Bulk modulus and longitudinal speed of sound of crystals of space group C2

Here are 11 crystals of space group C2. For each I give the bulk modulus and longitudinal speed of sound as I calculated them at the MACE-MPA-0 level with MACE 0.3.16.

| crystal | bulk modulus (GPa) | longitudinal speed of sound (km/s) |
|---|---|---|
| TiWSi2Ge2 | 174.80 | 6.3 |
| ZrNbSi2Ge2 | 162.81 | 6.8 |
| LuYTa2O8 | 157.55 | 5.5 |
| Mg2ZnCdW4O16 | 121.83 | 5.2 |
| GaB6As | 113.89 | 6.3 |
| Na2AlInSi4O12 | 106.86 | 7.2 |
| AuBiP2O7 | 60.24 | 3.8 |
| Ge7Sn5 | 39.28 | 3.2 |
| AuSnAs | 38.30 | 2.6 |
| MgZnCd2Hg2Te6 | 35.84 | 3.1 |
| Ge2SnO6 | 25.98 | 3.4 |

As far as I can see, longitudinal speed of sound and bulk modulus tend to rise together here. An exception I noticed is Na2AlInSi4O12: its longitudinal speed of sound of 7.2 km/s is above the 5.5 km/s of LuYTa2O8, but its bulk modulus, 106.86 GPa, is lower than the 157.55 GPa I get for LuYTa2O8. The longitudinal speed of sound ranges from 2.6 km/s for AuSnAs up to 7.2 km/s for Na2AlInSi4O12. Split by whether they contain silicon, the crystals give mean longitudinal speeds of sound of 6.8 km/s (those 3) and 4.1 km/s (the rest).